## Bulk modulus, volume per atom and minimum optical phonon frequency for a set of crystals of two elements

Below, 8 crystals of two elements are listed together with their bulk modulus, volume per atom and minimum optical phonon frequency. All values were obtained from calculations with PBEsol in VASP 6.6.1.

```
crystal         bulk modulus (GPa)  volume per atom (Å³)  min. optical phonon at Γ (cm⁻¹)
Al7Co (P2/m)                 99.55                14.826                            38.90
Al3Sn (Cmmm)                 64.86                19.176                            43.38
SiSn (P-6m2)                 61.53                26.871                            44.23
CuAg (P3m1)                 134.79                14.204                            56.52
CaSi2 (P4_132)               67.06                21.049                            62.15
GaPt (P2_13)                195.70                14.738                            73.49
RhRu (P-3m1)                318.73                13.425                           116.49
Li3Sb (P4/mmm)               30.50                17.926                           210.93
```

As a rule, crystals whose volume per atom is larger have a lower bulk modulus. The tendency is not followed by CaSi2 and Li3Sb. Although the volume per atom of CaSi2 is larger (21.049 Å³ against 17.926 Å³), its bulk modulus is higher than that of Li3Sb (67.06 GPa against 30.50 GPa). Among the crystals listed, RhRu has the highest bulk modulus, at 318.73 GPa, and Li3Sb the lowest, at 30.50 GPa.